## The work function and density of states near the Fermi level of films with (11-20) faces

Using PBE calculations run in CP2K 2026.2, the work function and density of states near the Fermi level were determined for 13 films with (11-20) faces. The results are shown below. The crystal structures were not relaxed with the method used for the properties but, in a preceding step, with LDA.

<table>
<tr><th>crystal</th><th>crystal structure</th><th>film</th><th>work function (eV)</th><th>DOS within 0.2 eV of the Fermi level (states/eV per atom)</th></tr>
<tr><td>NbAlN2(11-20)</td><td>R-3m</td><td>5.7 Å</td><td>3.89</td><td>0.44</td></tr>
<tr><td>HfTaN2(11-20)</td><td>P-6m2</td><td>4.5 Å</td><td>3.91</td><td>0.70</td></tr>
<tr><td>TiTaNbC3(11-20)</td><td>P3m1</td><td>6.2 Å</td><td>4.04</td><td>0.46</td></tr>
<tr><td>WMo2C3(11-20)</td><td>P-6m2</td><td>5.8 Å</td><td>4.22</td><td>0.55</td></tr>
<tr><td>MoN(11-20)</td><td>P6_3/mmc</td><td>7.0 Å</td><td>4.30</td><td>0.59</td></tr>
<tr><td>NiSnSb2(11-20)</td><td>R3m</td><td>6.3 Å</td><td>4.44</td><td>0.73</td></tr>
<tr><td>GeSn(11-20)</td><td>NiAs type</td><td>9.7 Å</td><td>4.45</td><td>0.52</td></tr>
<tr><td>NbW2CN2(11-20)</td><td>P-6m2</td><td>5.8 Å</td><td>4.48</td><td>0.49</td></tr>
<tr><td>RuWN2(11-20)</td><td>P3m1</td><td>7.1 Å</td><td>4.55</td><td>0.56</td></tr>
<tr><td>CoPdO2(11-20)</td><td>R-3m</td><td>5.6 Å</td><td>4.57</td><td>0.62</td></tr>
<tr><td>Al6NiRu(11-20)</td><td>P-6m2</td><td>10.4 Å</td><td>4.69</td><td>0.31</td></tr>
<tr><td>CrCuSe2(11-20)</td><td>R3m</td><td>5.5 Å</td><td>4.76</td><td>0.41</td></tr>
<tr><td>Au2PtIr(11-20)</td><td>P-6m2</td><td>6.9 Å</td><td>5.06</td><td>0.96</td></tr>
</table>

Among all entries, the largest work function is found for Au2PtIr(11-20) and the smallest work function for NbAlN2(11-20), with values of 5.06 eV and 3.89 eV respectively. Within this set, the density of states near the Fermi level of a crystal gives little indication of its work function. Separating the table into the 3 crystals that contain niobium and the rest gives mean values of the work function of 4.14 eV and 4.50 eV respectively.